**Debye temperature, elastic constant C13 and minimum optical phonon frequency of crystals that contain tantalum from calculation**

Using GPAW 26.7.0 with LDA, we calculated the Debye temperature, elastic constant C13 and minimum optical phonon frequency of 10 crystals that contain tantalum, and the results are collected in the table.

| crystal | structure | elastic Debye temperature (K) | C13 (GPa) | min. optical phonon at Γ (cm⁻¹) |
|---|---|---|---|---|
| TiTaCN | P4/mmm | 708 | 129.92 | 220.83 |
| TaB2 | P6/mmm | 674 | 218.23 | 417.25 |
| ZrTaCN | P4/mmm | 634 | 119.68 | 181.62 |
| TaMoC2 | P-3m1 | 633 | 267.31 | 142.58 |
| TaNbC2 | P-3m1 | 587 | 210.37 | 79.76 |
| HfTaC2 | P-3m1 | 521 | 130.10 | 43.83 |
| TaBeSi | P6_3/mmc | 521 | 120.28 | 115.41 |
| TaP | I4_1md | 438 | 152.14 | 145.85 |
| ScTaO4 | I-4m2 | 432 | 131.91 | 110.98 |
| Ta3Nb | P4/mmm | 259 | 166.51 | 103.18 |

At 417.25 cm⁻¹, the minimum optical phonon frequency of TaB2 is the highest listed. HfTaC2 sits at the other end with 43.83 cm⁻¹. Across the table, Debye temperature mostly increases along with minimum optical phonon frequency, so a higher minimum optical phonon frequency tends to mean a higher Debye temperature. Consider TaP and TaNbC2. Although the minimum optical phonon frequency of TaP is higher (145.85 cm⁻¹ against 79.76 cm⁻¹), its Debye temperature is lower: 438 K against 587 K.